Below, 18 films that contain germanium are listed together with their minimum direct gap and ionisation energy, which were obtained from PBE0@PBE calculations in GPAW 26.7.0. All calculations were performed on structures previously relaxed with PBEsol.

```
crystal           crystal structure                     film  minimum direct gap (eV)  ionisation energy (eV)
Ge2SnPb3Te6(110)                  –  10 Å, Ge at the surface                      1.4                   5.027
GeTe(11-20)                     R3m                    6.2 Å                      1.6                   5.282
Ge2TeS(010)                      Cm                    8.0 Å                      1.9                   5.327
Si3Ge(001)                     P2/m         13.4 Å, H-capped                      2.0                   5.103
Ca4SiGe(101)                 P4/mmm                    8.2 Å                      2.0                   3.436
Si2Ge(100)                     C2/m         11.7 Å, H-capped                      2.3                   5.266
MgGeSe3(11-20)                  R3c                    9.9 Å                      2.4                   5.872
ZnGeP2(110)                   I-42d                    7.7 Å                      2.5                   6.104
GeSnO4(001)                 P-42_1m                   18.3 Å                      2.5                   7.608
SiGe(110)               zinc blende          5.9 Å, H-capped                      2.8                   5.404
MgGeN2(11-20)                  P3m1                    6.4 Å                      3.1                   6.325
In2Ge2O7(110)                  C2/m                   10.5 Å                      4.3                   9.202
MgGeO3(001)                    C2/c                    7.6 Å                      4.5                   8.337
SiGeN2O(100)                   P2_1                    4.8 Å                      5.0                   8.230
GeO2(100)                  P4_12_12                    7.5 Å                      5.4                   9.336
SiGeO4(100)                 P-42_1m                    4.3 Å                      5.8                  10.418
Al2Ge2O7(001)                  C2/c                   13.7 Å                      6.1                   9.664
ZrGeO4(001)                       –   10 Å, O at the surface                      6.7                   9.190
```

Where the minimum direct gap is larger, the ionisation energy is mostly higher too. One exception is given by Ca4SiGe(101), whose minimum direct gap (2.0 eV) is larger than that of GeTe(11-20) (1.6 eV) while its ionisation energy (3.436 eV) is lower than that of GeTe(11-20) (5.282 eV). The mean minimum direct gap is 5.0 eV for the 8 crystals that contain oxygen and 2.2 eV for all others.